### Minimum direct gap, density and minimum optical phonon frequency in a set of crystals of space group I-42d

Using the unnamed code with HSE06, the minimum direct gap, density and minimum optical phonon frequency of 13 crystals of space group I-42d were calculated, and they are listed in the following table.

```
crystal  minimum direct gap (eV)  density (g/cm³)  min. optical phonon at Γ (cm⁻¹)
AlAuS2                       1.9             5.72                           -36.52
GaAuS2                       1.0             6.45                           -32.61
CdSiAs2                      1.4             5.02                            52.57
ZnGeSb2                      0.5             5.53                            54.82
AlCuTe2                      2.2             5.19                            58.55
AlCuSe2                      2.3             4.70                            63.07
GaCuSe2                      1.4             5.45                            63.92
CuInS2                       1.3             4.67                            71.25
ZnGeAs2                      1.0             5.25                            74.06
CuBSe2                       2.4             5.68                            74.60
MgGeAs2                      1.5             4.14                            76.49
AlCuS2                       3.1             3.44                            79.23
LiGaS2                       4.2             2.92                           123.60
```

Crystals with a higher density mostly have a lower minimum optical phonon frequency. An exception is CuBSe2, whose density of 5.68 g/cm³ is higher than that of CdSiAs2 (5.02 g/cm³), while its minimum optical phonon frequency, 74.60 cm⁻¹, is higher than that of CdSiAs2, 52.57 cm⁻¹. ZnGeAs2 and AlCuSe2 form another exception: ZnGeAs2 has the higher density (5.25 g/cm³ against 4.70 g/cm³), but its minimum optical phonon frequency of 74.06 cm⁻¹ is higher than the 63.07 cm⁻¹ of AlCuSe2. A similar density does not mean a similar minimum optical phonon frequency here: AlAuS2 and CuBSe2 have 5.72 g/cm³ and 5.68 g/cm³, but -36.52 cm⁻¹ and 74.60 cm⁻¹. A negative entry in this phonon table represents an imaginary frequency. Where one appears, the structure cannot be stable in the given form.